The table below lists the maximum atomic spin moment and formation energy of 21 crystals that contain antimony. All values were calculated with PBE in SIESTA.

| crystal | structure | max. spin moment of an atom (μB) | formation energy (eV/atom) |
|---|---|---|---|
| ScTiSb2O6 | Pmm2 | 0.250 | -2.1451 |
| Ca2FeSbO6 | P4/mmm | 3.629 | -2.0156 |
| TiFeSb2O6 | Pmm2 | 3.644 | -1.6759 |
| LaMnSbO | P4/nmm | 3.659 | -1.6553 |
| LaCrSbO | P4/nmm | 2.754 | -1.5788 |
| La2CuRuSb4 | P-4m2 | 0.211 | -0.5894 |
| La2CoCuSb4 | P-4m2 | 1.184 | -0.5876 |
| CaMnSb2 | I4/mmm | 3.686 | -0.4233 |
| Na2MnZnSb2 | P-4m2 | 4.103 | -0.2735 |
| CaFeCoSb2 | I-4m2 | 2.155 | -0.1516 |
| Mn2InNi4Sb | R-3m | 3.604 | -0.1018 |
| Fe2Co4SiSb | R-3m | 2.747 | -0.1004 |
| HfAlFe2Sb | I4mm | 2.362 | -0.0336 |
| MnNiSb2 | P-3m1 | 3.242 | -0.0259 |
| Mn2CoAuSb2 | R3m | 4.074 | 0.0162 |
| MnCrSb2 | P-3m1 | 3.299 | 0.0622 |
| MnCu7Sb4 | Amm2 | 3.377 | 0.0745 |
| Mn2CoAgSb2 | R3m | 4.099 | 0.1148 |
| CrMoSb4 | P2 | 3.163 | 0.1734 |
| HfFe2SnSb | I4mm | 2.617 | 0.1970 |
| InCo2Sb | P2_1 | 0.863 | 0.3565 |

The largest maximum atomic spin moment in the table belongs to Na2MnZnSb2 (4.103 μB), and the smallest to La2CuRuSb4 (0.211 μB). In this table, the formation energy and the maximum atomic spin moment show no clear relation to each other. Among the crystals, 9 contain manganese. Their mean maximum atomic spin moment is 3.683 μB, compared with 2.132 μB for the remaining ones.